Here 10 films that contain antimony are compared by their mean nearest-neighbour distance and surface energy, each value calculated with SevenNet-0 as implemented in SevenNet.

| crystal | crystal structure | film | mean nearest-neighbour distance (Å) | surface energy (J/m²) |
|---|---|---|---|---|
| YSb(001) | rock salt | 6.1 Å | 3.07 | 0.488 |
| Sr4Sb2O(100) | I4/mmm | 10.0 Å | 2.84 | 0.478 |
| AlInBiSb(11-20) | R3m | 6.9 Å | 2.74 | 0.317 |
| Ga2InSb3(010) | Imm2 | 6.7 Å | 2.69 | 0.348 |
| AlIn2SbAs2(010) | Imm2 | 8.6 Å | 2.61 | 0.402 |
| Ga4Sb3As(010) | Cm | 6.4 Å | 2.56 | 0.382 |
| InNi2Sb(100) | Pmn2_1 | 5.7 Å | 2.55 | 0.859 |
| GaInSbP(11-20) | P3m1 | 4.2 Å | 2.48 | 0.244 |
| AlGaSbP(11-20) | R3m | 8.2 Å | 2.43 | 0.425 |
| Al6SbAs2P3(100) | C2 | 18.0 Å | 2.40 | 0.706 |

At the top of the range stands YSb(001), with a mean nearest-neighbour distance of 3.07 Å. At the bottom stands Al6SbAs2P3(100), with 2.40 Å. Comparing mean nearest-neighbour distance with surface energy row by row, no consistent pattern appears. Both Ga4Sb3As(010) and InNi2Sb(100) have close values of mean nearest-neighbour distance (2.56 Å and 2.55 Å), yet Ga4Sb3As(010) has a surface energy of 0.382 J/m² and InNi2Sb(100) one of 0.859 J/m².